Maximum zone-centre phonon frequency without LO shift, minimum direct gap, mean nearest-neighbour distance and minimum optical phonon frequency across crystals of three elements

This entry covers 10 crystals of three elements. Their maximum zone-centre phonon frequency without LO shift, minimum direct gap, mean nearest-neighbour distance and minimum optical phonon frequency come from PBEsol calculations run in Quantum ESPRESSO.

```
crystal   structure  max. phonon at Γ, no LO shift (cm⁻¹)  minimum direct gap (eV)  mean nearest-neighbour distance (Å)  min. optical phonon at Γ (cm⁻¹)
Na2PdC2       P-3m1                               1862.31                      0.8                               1.9526                            88.95
BAsO4           I-4                                932.84                      4.9                               1.5146                           205.65
MgBe2N2       P-3m1                                793.48                      5.1                               1.8511                           323.07
ScGaN2          R3m                                639.77                      2.3                               1.9880                           123.07
GeSb2O6       P-31m                                621.21                      1.9                               2.0516                            47.42
ScInO3          R32                                611.74                      3.1                               2.0924                           155.75
MgBe2As2      P-3m1                                480.03                      2.4                               2.3822                            96.86
SrPbF4       P4/mmm                                338.83                      4.8                               2.5090                            78.38
Li2AgCl3       Immm                                278.80                      3.5                               2.5425                            44.16
RbScSe2        R-3m                                270.69                      2.0                               2.8751                            76.84
```

In general, where the maximum zone-centre phonon frequency without LO shift is higher, the mean nearest-neighbour distance is smaller, with some exceptions. It does not hold for Na2PdC2 and BAsO4. Here the crystal with the higher maximum zone-centre phonon frequency without LO shift, Na2PdC2 (1862.31 cm⁻¹ against 932.84 cm⁻¹), is also the one whose mean nearest-neighbour distance is larger (1.9526 Å against 1.5146 Å). RbScSe2 has the largest mean nearest-neighbour distance in the table, at 2.8751 Å, and BAsO4 the smallest, at 1.5146 Å.